Below are 12 point defects in crystals that contain selenium. For each one the substitution energy, distance to the site's neighbours and density of states near the Fermi level were calculated with HSE06, using the unnamed code.

```
crystal,crystal structure,defect,substitution energy (eV),mean distance to neighbours (Å),DOS within 0.4 eV of the Fermi level (states/eV per atom)
Cu3BiSe4,I-42m,"W-doped, cell of 32 atoms",-0.055,2.35,0.2
Cu2GeSe2S,Imm2,"Ga-doped, cell of 30 atoms",-0.982,2.39,0.1
In2Ni3Se2,R-3m,"Pt-doped, cell of 28 atoms",-0.309,2.41,0.3
CuPSe,Pnma,"Zn-doped, cell of 24 atoms",-0.301,2.45,0.1
Cu3AsSe4,I-42m,"Cl-doped, cell of 32 atoms",-0.284,2.55,0.2
Pd3Se4,I4_1/amd,"Te-doped, cell of 28 atoms",-0.052,2.61,0.3
Cu2GeSe3,Imm2,"Bi-doped, cell of 30 atoms",2.123,2.63,0.1
Ti5Se4,I4/m,"Zr-doped, cell of 27 atoms",-0.025,2.73,0.5
Nb3Se4,P6_3/m,"Br-doped, cell of 42 atoms",1.115,2.80,0.2
TiSe,NiAs type,"I-doped, cell of 36 atoms",2.569,2.81,0.5
CdSe,rock salt,"Zn-doped, cell of 32 atoms",0.144,2.82,0.1
PdSe2,Pa-3,"Sn-doped, cell of 24 atoms",0.838,2.86,0.5
```

The substitution energy ranges from −0.982 eV for Ga-doped Cu2GeSe2S to 2.569 eV for I-doped TiSe. Sort the crystals by distance to the site's neighbours. The substitution energy then mostly grows as well. So a larger distance to the site's neighbours tends to mean a higher substitution energy. Zn-doped CdSe has a larger distance to the site's neighbours than Bi-doped Cu2GeSe3 (2.82 Å against 2.63 Å). Yet its substitution energy is lower: 0.144 eV against 2.123 eV. The energies below are for neutral defects, with atoms exchanged with the pure elements.